Calculated band gaps for crystals of space group I-42m

Below are calculated band gaps for 14 crystals of space group I-42m. Method: TASK, program: VASP. The geometries used here were relaxed with r2SCAN first. Mean atomic mass comes from the formula alone, not from the calculations. One caveat: these calculations say nothing about whether every crystal here can be made, and some are known only on paper.

```json
[
  {"crystal": "Al4CSN2", "mean atomic mass (u)": 22.50, "band gap (eV)": 1.784},
  {"crystal": "NaMg2AlTe4", "mean atomic mass (u)": 76.12, "band gap (eV)": 4.124},
  {"crystal": "Al4SiSN2", "mean atomic mass (u)": 24.51, "band gap (eV)": 0.000},
  {"crystal": "Au3AsS4", "mean atomic mass (u)": 99.26, "band gap (eV)": 0.000},
  {"crystal": "Ag3AsS4", "mean atomic mass (u)": 65.85, "band gap (eV)": 1.256},
  {"crystal": "HfZnCu2S4", "mean atomic mass (u)": 62.40, "band gap (eV)": 1.845},
  {"crystal": "Zn2GaCuTe4", "mean atomic mass (u)": 96.80, "band gap (eV)": 1.543},
  {"crystal": "Mg2AlAuTe4", "mean atomic mass (u)": 97.87, "band gap (eV)": 2.353},
  {"crystal": "ZnGa2SiN4", "mean atomic mass (u)": 36.12, "band gap (eV)": 3.680},
  {"crystal": "Mg2AlAgTe4", "mean atomic mass (u)": 86.73, "band gap (eV)": 3.314},
  {"crystal": "Mg2GaCuTe4", "mean atomic mass (u)": 86.53, "band gap (eV)": 1.648},
  {"crystal": "ZnCu2PbS4", "mean atomic mass (u)": 65.99, "band gap (eV)": 0.000},
  {"crystal": "Cu2HgGeS4", "mean atomic mass (u)": 66.07, "band gap (eV)": 0.681},
  {"crystal": "HfZnGa2N4", "mean atomic mass (u)": 54.92, "band gap (eV)": 3.306}
]
```

Sorting by mean atomic mass tells little about band gap. The two look unrelated in this set.